## Results for crystals that contain palladium: shear modulus and minimum optical phonon frequency

The table lists the shear modulus and minimum optical phonon frequency of 10 crystals that contain palladium, calculated with MACE-MPA-0 in MACE 0.3.16.

| crystal | shear modulus (GPa) | min. optical phonon at Γ (cm⁻¹) |
|---|---|---|
| FeNi4Pd2Pt (P4mm) | 81.2 | 100.9 |
| LiPdSn2 (Heusler) | 12.8 | 56.3 |
| Pd4Bi3Sb (P-6m2) | 24.0 | 42.0 |
| PdPt5Ge3 (Amm2) | 32.3 | 42.3 |
| AgPd2Sn (P4/mmm) | 34.8 | 60.3 |
| MnFePd2 (Pmmm) | 63.8 | 107.8 |
| Cu2AgPd3Sn2 (Pm) | 28.6 | 53.8 |
| AlIn5Pd3 (P3m1) | 21.2 | 39.7 |
| PdRu3Si4 (Amm2) | 73.8 | 69.0 |
| CoPdSiGe (P2_1) | 45.1 | 93.0 |

Sorting by shear modulus roughly sorts by minimum optical phonon frequency too: a higher shear modulus mostly goes with a higher minimum optical phonon frequency. Pd4Bi3Sb goes against this tendency. Its shear modulus is higher than that of LiPdSn2 (24.0 GPa against 12.8 GPa), yet its minimum optical phonon frequency is lower (42.0 cm⁻¹ against 56.3 cm⁻¹). The 3 crystals that contain tin have a mean shear modulus of 25.4 GPa, the others one of 48.8 GPa. The highest shear modulus in the table belongs to FeNi4Pd2Pt (81.2 GPa), the lowest to LiPdSn2 (12.8 GPa).